Here we turn to 15 crystals of the NiAs type. Their volume per atom and density, as listed in the table, come from calculations with PBE performed in VASP. The mean atomic mass is not a calculated result. It follows directly from the chemical formula. Volumes from PBE tend to be slightly larger than measured ones, which makes the densities slightly too low.

```
crystal  mean atomic mass (u)  volume per atom (Å³)  density (g/cm³)
AuW                       190                  19.6             16.2
IrSn                      155                  19.9             13.0
HgSe                      140                  25.0              9.3
BiS                       121                  27.2              7.4
BBi                       110                  18.9              9.7
ReP                       109                  15.5             11.6
MgW                       104                  17.3             10.0
MnSb                       88                  17.6              8.3
NbMn                       74                  15.8              7.7
BSe                        45                  13.4              5.5
VS                         42                  13.3              5.2
ScS                        39                  18.1              3.5
MnO                        35                  10.9              5.4
CaO                        28                  14.3              3.3
LiH                         4                   7.3              0.9
```

No crystal in the table exceeds BiS in volume per atom (27.2 Å³), and none falls below LiH (7.3 Å³). Broadly speaking, volume per atom and mean atomic mass move together: the crystals whose volume per atom is larger mostly show a higher mean atomic mass. A comparison of ScS with ReP runs the other way. With 18.1 Å³ against 15.5 Å³, the volume per atom of ScS is larger, while its mean atomic mass, 39 u against 109 u, is lower.